Calculated volume per atom and band gap of crystals of space group R-3m that contain selenium

For this part of the work we calculated the volume per atom and band gap of 6 crystals of space group R-3m that contain selenium, using PBE+D3(BJ) as implemented in CP2K 2026.2, and the results are collected in the table below. Unlike the other columns, the mean atomic mass was not calculated but taken from the formula of each crystal. Band gaps from PBE+D3(BJ) are, as a rule, smaller than the measured ones.

```
crystal     volume per atom (Å³)  mean atomic mass (u)  band gap (eV)
Cs2ZnSeSO6                  17.7                 48.93           3.31
In2Se3                      25.2                 93.31           0.00
RbLuSe2                     28.9                104.59           1.88
Sb2Se3                      26.5                 96.09           0.00
Sb2TeSe2                    28.1                105.81           0.00
Sr2SeO                      23.0                 67.55           1.88
```

There is a general tendency for the mean atomic mass to be higher where the volume per atom is larger, even if not every crystal follows it. Against this trend, RbLuSe2 combines a larger volume per atom than Sb2TeSe2 (28.9 Å³ versus 28.1 Å³) with a mean atomic mass that is lower (104.59 u versus 105.81 u).